**Tabulated change in volume per atom and distance to the site's neighbours for point defects in crystals that contain ruthenium**

In the table that follows, 8 point defects in crystals that contain ruthenium are listed together with their change in volume per atom and distance to the site's neighbours, as calculated with PBEsol in the unnamed plane-wave code.

\begin{tabular}{lrrrr}
\hline
crystal & crystal structure & defect & change in volume (\%) & mean distance to neighbours (Å) \\
\hline
RuO2 & rutile & 25\% Cd & 6.889 & 2.175 \\
Sr2RuSnO6 & I4/m & Pb-doped, cell of 40 atoms & 2.043 & 2.212 \\
ThRu2Ge2 & I4/mmm & Sn-doped, cell of 25 atoms & 1.807 & 2.591 \\
Ru7Mo & Cmm2 & Pb-doped, cell of 32 atoms & 1.456 & 2.771 \\
Ti4NbRu5 & P4/m & Hf-doped, cell of 30 atoms & 1.144 & 2.698 \\
Al2Ru & Fddd & Ir-doped, cell of 48 atoms & 0.195 & 2.656 \\
Sr2HfRuO6 & I4/m & K-doped, cell of 30 atoms & 0.055 & 2.865 \\
YAlRu3Si & P-6m2 & Sc-doped, cell of 36 atoms & -0.541 & 3.274 \\
\hline
\end{tabular}

At one end of the range lies RuO2 with 25% Cd, with a change in volume per atom of 6.889 %, and at the other end lies Sc-doped YAlRu3Si, with a change in volume per atom of -0.541 %. Crystals with a larger change in volume per atom tend to have a smaller distance to the site's neighbours. An exception is provided by Pb-doped Ru7Mo and Ir-doped Al2Ru. The change in volume per atom is larger for Pb-doped Ru7Mo, at 1.456 % compared with 0.195 %, yet the distance to the site's neighbours of Pb-doped Ru7Mo is larger, at 2.771 Å compared with 2.656 Å. The mean change in volume per atom is 2.996 % among the 3 crystals that contain oxygen and 0.812 % among the remaining ones.